# Calculated density, formation energy and mean nearest-neighbour distance of crystals of four elements

The table lists the density, formation energy and mean nearest-neighbour distance of 8 crystals of four elements, calculated with PBE in VASP.

| crystal | structure | density (g/cm³) | formation energy (eV/atom) | mean nearest-neighbour distance (Å) |
|---|---|---|---|---|
| CdHg3Te2S2 | P4/mmm | 8.4 | -0.0157 | 2.8661 |
| Y4AlPd4Bi | P4/m | 7.6 | -0.8619 | 2.8493 |
| SnPbTeSe | P4/mmm | 7.0 | -0.3798 | 3.1636 |
| NaLiBi2O6 | Cmmm | 6.6 | -1.0540 | 2.1941 |
| Li2BiAsO6 | R3 | 5.7 | -1.3780 | 1.9442 |
| TiNbMo2O8 | Cmm2 | 5.6 | -2.3268 | 1.9671 |
| Si6GeSn2C3 | Cm | 4.0 | 0.3609 | 2.0851 |
| MgCu2Si2O6 | R-3 | 3.7 | -1.7991 | 1.7312 |

As a rule, where the mean nearest-neighbour distance is larger, the formation energy is higher too. One exception is Y4AlPd4Bi. Its mean nearest-neighbour distance is larger than that of Si6GeSn2C3, 2.8493 Å against 2.0851 Å, but its formation energy is lower, -0.8619 eV/atom against 0.3609 eV/atom. Of all entries, Si6GeSn2C3 has the highest formation energy (0.3609 eV/atom) and TiNbMo2O8 the lowest (-2.3268 eV/atom).